# Calculated volume per atom and elastic constant C12 for crystals of two elements

For 14 crystals of two elements I calculated the volume per atom and elastic constant C12 with SevenNet-0+D3(BJ) in SevenNet. The results are in the table that follows. The mean atomic mass in the table is not a calculated result. It follows directly from the chemical formula.

```
crystal             volume per atom (Å³)  mean atomic mass (u)  C12 (GPa)
MgO (zinc blende)                  12.00                  20.2        109
ZnO (zinc blende)                  12.15                  40.7        126
Sn3N4 (P6_3/m)                     17.03                  58.9        103
Cu2S (Pn-3m)                       19.17                  53.1         73
Cu2Se (Pn-3m)                      23.30                  68.7         54
CdCl2 (CdI2 type)                  25.66                  61.1         19
HgS (zinc blende)                  26.02                 116.3         51
InS (P6_3/mmc)                     26.32                  73.4         36
HgSe (zinc blende)                 29.59                 139.8         45
InSe (P6_3/mmc)                    29.82                  96.9         30
Bi2Te3 (R3m)                       33.75                 160.2         29
KBr (rock salt)                    35.14                  59.5          3
CdI2 (R-3m)                        35.62                 122.1         17
KI (rock salt)                     43.24                  83.0          0
```

No crystal in the table exceeds ZnO in elastic constant C12 (126 GPa), and none falls below KI (0 GPa). Crystals with a larger volume per atom tend to have a lower elastic constant C12, though not in every case. I find that HgSe and CdCl2 break the tendency. HgSe has the larger volume per atom (29.59 Å³ to 25.66 Å³), while its elastic constant C12, 45 GPa, is higher than that of CdCl2, 19 GPa.